**Single layers: mean nearest-neighbour distance and band gap**

Tabulated are calculated mean nearest-neighbour distance and band gap (r2SCAN, VASP) for 7 single layers.

```
crystal,mean nearest-neighbour distance (Å),band gap (eV)
W2SnTe4Se2,2.67,0.00
B2PN,1.56,2.10
Mo4Te2SeS5,2.46,1.50
HfSnSe4,2.68,0.00
MgGe3O4,1.99,2.62
Sc2Sn2S5,2.69,0.32
Nb2PdTe6,2.72,0.00
```

Averaged over the 3 crystals that contain tin, the band gap is 0.11 eV. The remaining crystals average 1.56 eV. Mean nearest-neighbour distance and band gap tend to move in opposite directions across the table. An exception is Sc2Sn2S5: its mean nearest-neighbour distance is larger than that of W2SnTe4Se2 (2.69 Å against 2.67 Å), yet its band gap is larger (0.32 eV against 0.00 eV).